Results for crystals of two elements: band gaps

This entry records band gaps of 16 crystals of two elements. The values were calculated with G0W0@PBE, using VASP. Before these calculations, the structures had been relaxed with rev-vdW-DF2. The mean atomic mass needed no calculation beyond the formula.

```
crystal    structure  band gap (eV)  mean atomic mass (u)
BN       zinc blende          6.035                 12.41
BN               R3m          5.686                 12.41
LiCl          I4/mmm          8.244                 21.20
ZnO         wurtzite          1.761                 40.69
ZnO         P4_2/mnm          1.750                 40.69
BAs      zinc blende          1.788                 42.87
SnO           Pmn2_1          2.147                 67.35
SnO           Cmc2_1          1.692                 67.35
InCl            Cmcm          2.155                 75.13
SnS             Pnma          1.045                 75.38
SnSe        wurtzite          0.886                 98.84
GeTe       rock salt          0.314                100.11
HfSe2      CdI2 type          1.065                112.14
PbS             Cmcm          1.404                119.63
PbSe       rock salt          0.713                143.09
PbTe       rock salt          1.128                167.40
```

On the whole, a larger band gap went with a lower mean atomic mass in this table. InCl and ZnO (P4_2/mnm) did not fit the tendency. InCl had the larger band gap, 2.155 eV against 1.750 eV, and still the higher mean atomic mass, 75.13 u against 40.69 u. The largest band gap was found for LiCl, at 8.244 eV. The smallest band gap was that of GeTe, at 0.314 eV. Of the crystals listed, 3 contain boron. Their mean band gap was 4.503 eV, that of the others 1.870 eV.